Listed here are 14 crystals that contain indium together with their mean nearest-neighbour distance, heat capacity at 300 K, shear modulus and bulk modulus, as calculated in VASP at the PBEsol level.

```
crystal	structure	mean nearest-neighbour distance (Å)	isobaric heat capacity at 300 K (J/(K·mol of atoms))	shear modulus (GPa)	bulk modulus (GPa)
InSbTe2	R-3m	3.11	25.3	22.75	41
ScAl2In	P4/mmm	2.96	23.8	57.56	84
InAs	NiAs type	2.84	25.4	24.44	70
InPt3	Cu3Au type	2.82	25.3	76.36	229
Li2InAg	F-43m	2.81	23.7	21.53	51
AlIn2Sb3	P3m1	2.74	23.8	22.97	46
In4BiP3	P-43m	2.61	23.3	25.23	56
AlInS2	C2/c	2.43	22.4	11.67	24
GaInP2	P3m1	2.41	22.4	39.40	73
Ga3InP4	P-43m	2.39	22.1	45.77	79
In4As3N	P-43m	2.39	23.3	25.30	67
In4SbN3	P-43m	2.29	22.2	24.00	93
InNi3N	Pm-3m	2.07	22.6	73.69	210
SrIn2H2	P-3m1	2.07	19.7	29.24	40
```

The highest heat capacity at 300 K here belongs to InAs (25.4 J/(K·mol of atoms)), and the lowest to SrIn2H2 (19.7 J/(K·mol of atoms)). The heat capacity at 300 K and the mean nearest-neighbour distance tend to go up and down together across the table. The tendency does not hold for Ga3InP4 and InNi3N. Although Ga3InP4 has a larger mean nearest-neighbour distance (2.39 Å, against 2.07 Å for InNi3N), its heat capacity at 300 K of 22.1 J/(K·mol of atoms) is lower than the 22.6 J/(K·mol of atoms) of InNi3N.